Here we compare formation energy and mean nearest-neighbour distance for 16 crystals that contain zinc. The values come from calculations with SevenNet-0, run in SevenNet. The calculations do not give the mean atomic mass. It follows directly from the formula.

| crystal | structure | formation energy (eV/atom) | mean nearest-neighbour distance (Å) | mean atomic mass (u) |
|---|---|---|---|---|
| MgZnO2 | P-6m2 | −2.0473 | 2.03 | 30.4 |
| MgZnO2 | P4/mmm | −2.0422 | 2.15 | 30.4 |
| Mg3Zn2CdO6 | P31m | −1.9920 | 2.02 | 34.3 |
| MgZn2CdO4 | P-42m | −1.6323 | 2.04 | 41.4 |
| KMg3ZnAsO3 | Amm2 | −1.5331 | 2.14 | 33.4 |
| MgZn2CuO4 | P-42m | −1.4629 | 1.99 | 35.3 |
| ZnCdO2 | P4/mmm | −1.0984 | 2.29 | 52.4 |
| Mg3ZnSe4 | Cmmm | −1.0097 | 2.73 | 56.8 |
| MgZn3Se2S2 | Amm2 | −0.8914 | 2.42 | 55.3 |
| Zn2SeS | Cm | −0.7532 | 2.40 | 60.4 |
| Cu2ZnSnSe4 | I-4 | −0.4065 | 2.46 | 78.4 |
| ZnCu2PbSe4 | I-42m | −0.3354 | 2.48 | 89.4 |
| MgZnIN | R3m | −0.3088 | 2.40 | 57.6 |
| ZnNi | CsCl type | −0.2413 | 2.50 | 62.0 |
| ZnFeCo2 | P4/mmm | −0.0350 | 2.47 | 59.8 |
| ZnCd2Sb2P4 | P-42m | 0.1628 | 2.58 | 73.1 |

The largest mean nearest-neighbour distance belongs to Mg3ZnSe4 (2.73 Å). The smallest mean nearest-neighbour distance belongs to MgZn2CuO4 (1.99 Å). There is a tendency here. Crystals with a larger mean nearest-neighbour distance mostly show a higher formation energy too. Not every crystal fits. Mg3ZnSe4 has a larger mean nearest-neighbour distance than MgZnIN (2.73 Å against 2.40 Å), but a lower formation energy (−1.0097 eV/atom against −0.3088 eV/atom).